Below are shear modulus, formation energy and mean nearest-neighbour distance of 8 crystals of space group Cmm2. We calculated them with MACE at the MACE-MPA-0 level. The mean atomic mass is not a calculated result. It follows from the formula.

```
crystal	shear modulus (GPa)	formation energy (eV/atom)	mean atomic mass (u)	mean nearest-neighbour distance (Å)
HfGeSn2O8	96.8	-2.24	51	1.99
Ba3HfTi2O9	80.7	-3.33	55	2.13
GaIn3As2N2	23.1	0.01	74	2.21
Zn3CdSe2S2	24.4	-0.72	66	2.43
AlIn3Sb2P2	22.4	-0.19	85	2.56
TaWMo2	117.3	-0.07	139	2.73
Ta2ReW3	114.2	-0.04	183	2.73
Pd5Pt3	56.4	-0.03	140	2.78
```

Of all entries, TaWMo2 has the highest shear modulus, 117.3 GPa. AlIn3Sb2P2 has the lowest one, 22.4 GPa. The mean atomic mass does not follow the shear modulus in any obvious way. These results say nothing about whether each crystal can actually be made. Some are known only from calculations.